Elemental crystals: calculated elastic constant C12 and longitudinal speed of sound

Listed below are 10 elemental crystals together with their elastic constant C12 and longitudinal speed of sound, as calculated with MEAM in LAMMPS.

| crystal | structure | C12 (GPa) | longitudinal speed of sound (km/s) |
|---|---|---|---|
| Pd | hcp | 169.66 | 4.70 |
| Pd | Fd-3m | 109.80 | 4.98 |
| Nb | bcc | 138.14 | 5.02 |
| Co | bcc | 174.94 | 5.85 |
| Ni | hcp | 139.32 | 5.85 |
| Mg | R-3m | 26.11 | 5.96 |
| V | bcc | 121.76 | 6.04 |
| Li | hcp | 11.94 | 6.20 |
| Cr | bcc | 115.12 | 7.03 |
| C | diamond | 346.24 | 15.33 |

In this table, the elastic constant C12 and the longitudinal speed of sound show no clear relation to each other.